The table lists the maximum atomic spin moment, work function and density of states near the Fermi level of 8 films that contain copper, calculated with LDA in SIESTA. The structures used in these calculations had previously been relaxed with PBEsol.

| crystal | crystal structure | film | max. spin moment of an atom (μB) | work function (eV) | DOS within 0.2 eV of the Fermi level (states/eV per atom) |
|---|---|---|---|---|---|
| Co2Ni2Cu(10-11) | R-3m | 8.5 Å | 1.78 | 4.756 | 1.245 |
| Al3Co3Cu3Ir(11-20) | – | 8 Å, Co at the surface | 1.52 | 4.646 | 0.824 |
| Sr2CoCu2S2O2(100) | I4/mmm | 7.6 Å | 2.16 | 4.057 | 0.438 |
| Co2NiCu2(001) | Immm | 18.6 Å | 1.75 | 4.126 | 1.192 |
| Al2CoCu(110) | P4/mmm | 6.1 Å | 0.02 | 4.756 | 0.579 |
| AlCo2Cu2(110) | Imm2 | 8.3 Å | 1.50 | 4.931 | 0.802 |
| NiCu3Ru(110) | I4mm | 7.1 Å | 0.87 | 4.959 | 1.167 |
| NiCu(001) | C2/m | 3.8 Å | 0.22 | 5.383 | 1.869 |

With 2.16 μB, the maximum atomic spin moment of Sr2CoCu2S2O2(100) is the largest in the set. With 0.02 μB, that of Al2CoCu(110) is the smallest. Crystals with a larger maximum atomic spin moment tend to have a smaller work function, although not without exception. NiCu3Ru(110) and Al2CoCu(110) do not follow this trend. NiCu3Ru(110) has the larger maximum atomic spin moment (0.87 μB against 0.02 μB), but its work function is larger (4.959 eV against 4.756 eV).